**Basal-plane product of resistivity and mean free path, c-axis Drude plasma energy and c-axis phonon-limited resistivity at 300 K of crystals of space group P-3m1 that contain molybdenum**

The table below lists the basal-plane product of resistivity and mean free path, c-axis Drude plasma energy and c-axis phonon-limited resistivity at 300 K of 9 crystals of space group P-3m1 that contain molybdenum. I calculated all values with PBEsol in the unnamed plane-wave code.

| crystal | basal-plane product of resistivity and mean free path (×10⁻¹⁶ Ω m²) | c-axis Drude plasma energy (eV) | c-axis phonon-limited resistivity at 300 K (μΩ cm) |
|---|---|---|---|
| WMo2 | 6.90 | 8.322 | 5.2 |
| TaMoC2 | 8.84 | 4.771 | 40.9 |
| TiMoC2 | 10.69 | 3.616 | 60.3 |
| Nb2Mo | 5.59 | 8.120 | 7.8 |
| VMoC2 | 7.27 | 5.033 | 34.0 |
| NbMo2 | 7.00 | 8.329 | 4.2 |
| TaMo2 | 7.65 | 7.948 | 4.3 |
| Ti2Mo | 11.40 | 6.297 | 24.0 |
| WMoC2 | 12.84 | 3.940 | 23.8 |

As a rule, where the c-axis phonon-limited resistivity at 300 K is higher, the c-axis Drude plasma energy is lower. There are exceptions, such as VMoC2 and WMoC2: VMoC2 has the higher c-axis phonon-limited resistivity at 300 K (34.0 μΩ cm against 23.8 μΩ cm), yet its c-axis Drude plasma energy is higher (5.033 eV against 3.940 eV). Averaged over the 4 crystals that contain carbon, the c-axis phonon-limited resistivity at 300 K is 39.8 μΩ cm, against 9.1 μΩ cm for the rest.